Calculated shortest interatomic distance and band gap for crystals that contain zinc

Below you'll find 8 crystals that contain zinc with their shortest interatomic distance and band gap. These are calculated values. The method was PBEsol, run in the unnamed plane-wave code.

```
crystal                shortest distance (Å)  band gap (eV)
AlZnInO4 (R3m)                          1.88            1.8
ZnSiP2 (chalcopyrite)                   2.25            1.2
Zn3In2O6 (R3m)                          1.93            0.6
LaZnSbO (P4/nmm)                        2.39            0.0
ZnCu (CsCl type)                        2.52            0.0
ZnPbO3 (R3c)                            2.02            0.0
NbZn3Ga3 (R-3m)                         2.69            0.0
ZnAu (CsCl type)                        2.71            0.0
```

The largest shortest interatomic distance belongs to ZnAu, with 2.71 Å. The smallest belongs to AlZnInO4, with 1.88 Å. Band gap and shortest interatomic distance mostly move in opposite directions. Where the band gap is larger, the shortest interatomic distance is usually smaller. ZnSiP2 is one case that doesn't fit. Its band gap of 1.2 eV is larger than the 0.6 eV of Zn3In2O6. Its shortest interatomic distance of 2.25 Å is larger than the 1.93 Å of Zn3In2O6. For the 4 crystals that contain oxygen, I get a mean shortest interatomic distance of 2.06 Å. The remaining ones give 2.54 Å.